All values of effective hole mass and density in the table refer to 16 crystals that contain calcium and were computed with SIESTA at the AM05 level.

```
crystal	hole mass (mₑ)	density (g/cm³)
SrCaMg4Sb4 (C2/m)	0.21	4.045
CaTe (rock salt)	0.31	4.412
Ca3PCl3 (Pm-3m)	0.41	2.380
Cs4RbCa2As3 (I4/mmm)	0.70	3.988
NaCaLaI6 (P312)	0.78	4.319
CaCN2 (R-3m)	0.80	2.282
CaGeN2 (R-3m)	0.81	3.320
SrCaO2 (R-3m)	0.81	4.312
CaO (rock salt)	0.82	3.387
CaSiO3 (cubic perovskite)	0.86	4.188
Ca3ZnO4 (Cmmm)	0.96	4.086
CaIn2Te4 (I-4)	1.09	5.235
NaCaLaBr6 (P312)	1.10	3.807
Ca3LaTa3O12 (R3m)	1.33	6.914
Ca4IBr7 (Cm)	1.60	3.429
CaSO4 (I4_1/a)	4.49	3.289
```

The data do not reveal a clear dependence of the density on the effective hole mass. Averaged over the 3 crystals that contain lanthanum, the density is 5.013 g/cm³, compared with 3.719 g/cm³ for the others. Although CaCN2 and SrCaO2 have nearly the same effective hole mass (0.80 mₑ and 0.81 mₑ), their densities differ clearly, at 2.282 g/cm³ and 4.312 g/cm³.